# Table of effective hole mass, Debye temperature and elastic constant C44 for crystals that contain boron

The table lists the effective hole mass, Debye temperature and elastic constant C44 of 15 crystals that contain boron, calculated with LDA in CP2K 2026.2.

```json
[
  {"crystal": "GaB2SbAs2", "structure": "P3m1", "hole mass (mₑ)": 0.19, "elastic Debye temperature (K)": 460.3, "C44 (GPa)": 67.53},
  {"crystal": "GaBSbP", "structure": "P3m1", "hole mass (mₑ)": 0.24, "elastic Debye temperature (K)": 455.2, "C44 (GPa)": 51.52},
  {"crystal": "BAs", "structure": "zinc blende", "hole mass (mₑ)": 0.24, "elastic Debye temperature (K)": 693.1, "C44 (GPa)": 156.54},
  {"crystal": "B3SbAsP", "structure": "P3m1", "hole mass (mₑ)": 0.26, "elastic Debye temperature (K)": 661.6, "C44 (GPa)": 110.65},
  {"crystal": "Al2BAs2P", "structure": "I-4m2", "hole mass (mₑ)": 0.27, "elastic Debye temperature (K)": 496.6, "C44 (GPa)": 69.67},
  {"crystal": "AlB2AsP2", "structure": "I-4m2", "hole mass (mₑ)": 0.28, "elastic Debye temperature (K)": 697.8, "C44 (GPa)": 106.75},
  {"crystal": "BP", "structure": "zinc blende", "hole mass (mₑ)": 0.28, "elastic Debye temperature (K)": 1088.2, "C44 (GPa)": 196.91},
  {"crystal": "B2Te5", "structure": "I4/m", "hole mass (mₑ)": 0.29, "elastic Debye temperature (K)": 233.5, "C44 (GPa)": 23.08},
  {"crystal": "AlBAsN", "structure": "P3m1", "hole mass (mₑ)": 0.33, "elastic Debye temperature (K)": 716.0, "C44 (GPa)": 73.05},
  {"crystal": "InBN2", "structure": "P-4m2", "hole mass (mₑ)": 0.33, "elastic Debye temperature (K)": 668.5, "C44 (GPa)": 128.33},
  {"crystal": "AlBP2", "structure": "R3m", "hole mass (mₑ)": 0.34, "elastic Debye temperature (K)": 705.8, "C44 (GPa)": 65.48},
  {"crystal": "BP", "structure": "wurtzite", "hole mass (mₑ)": 0.37, "elastic Debye temperature (K)": 1088.3, "C44 (GPa)": 140.74},
  {"crystal": "BN", "structure": "zinc blende", "hole mass (mₑ)": 0.52, "elastic Debye temperature (K)": 1935.0, "C44 (GPa)": 474.75},
  {"crystal": "GaBN2", "structure": "R3m", "hole mass (mₑ)": 0.60, "elastic Debye temperature (K)": 838.0, "C44 (GPa)": 138.27},
  {"crystal": "AlBN2", "structure": "P3m1", "hole mass (mₑ)": 0.87, "elastic Debye temperature (K)": 1126.8, "C44 (GPa)": 132.96}
]
```

No crystal in the table has a Debye temperature above that of BN, which is 1935.0 K, and none has one below that of B2Te5, which is 233.5 K. As a tendency, a higher Debye temperature goes with a higher elastic constant C44. A few crystals may depart from it.

Not every pair follows the tendency. AlBP2 has the higher Debye temperature (705.8 K, compared with 661.6 K for B3SbAsP), yet its elastic constant C44 is lower (65.48 GPa, compared with 110.65 GPa). Another case is AlBAsN against BAs. With 716.0 K, AlBAsN has a higher Debye temperature than BAs, which has 693.1 K. Even so, the elastic constant C44 of AlBAsN, 73.05 GPa, is lower than that of BAs, 156.54 GPa. If we take only the 5 crystals that contain nitrogen, the mean Debye temperature is 1056.9 K. The crystals outside this group give a mean of 658.0 K. Along the series BN 1935.0 K, BP (zinc blende) 1088.2 K, BAs 693.1 K, where one element moves down its group, the Debye temperature falls at each step.